## Calculated formation energy and bulk modulus: crystals that contain yttrium

For 8 crystals that contain yttrium, we calculated the formation energy and bulk modulus with PET-OMAD-S, using UPET. The results are collected in the table.

| crystal | structure | formation energy (eV/atom) | bulk modulus (GPa) |
|---|---|---|---|
| YSc5N6 | C2/m | -2.034 | 193 |
| Y2Sc3N5 | R-3m | -1.964 | 183 |
| Y2ScAlN4 | R-3m | -1.669 | 184 |
| YSc3In3N7 | R3m | -1.069 | 181 |
| YAlGaInN4 | Cm | -0.781 | 140 |
| YNbBe2SiGe | P3m1 | -0.575 | 125 |
| YIn2N3 | Immm | -0.527 | 162 |
| YHf2Nb | Pmm2 | 0.213 | 86 |

Of all crystals in the table, YHf2Nb has the highest formation energy (0.213 eV/atom), and YSc5N6 has the lowest formation energy (-2.034 eV/atom). As a tendency, a crystal with a higher bulk modulus has a lower formation energy. Y2ScAlN4 and Y2Sc3N5 go against this tendency. The bulk modulus is 184 GPa for Y2ScAlN4 and 183 GPa for Y2Sc3N5, so it is higher for Y2ScAlN4, but the formation energy of Y2ScAlN4 is higher: -1.669 eV/atom compared with -1.964 eV/atom. Whether all of these crystals can be made is not something these calculations can show. Some exist only as computed structures.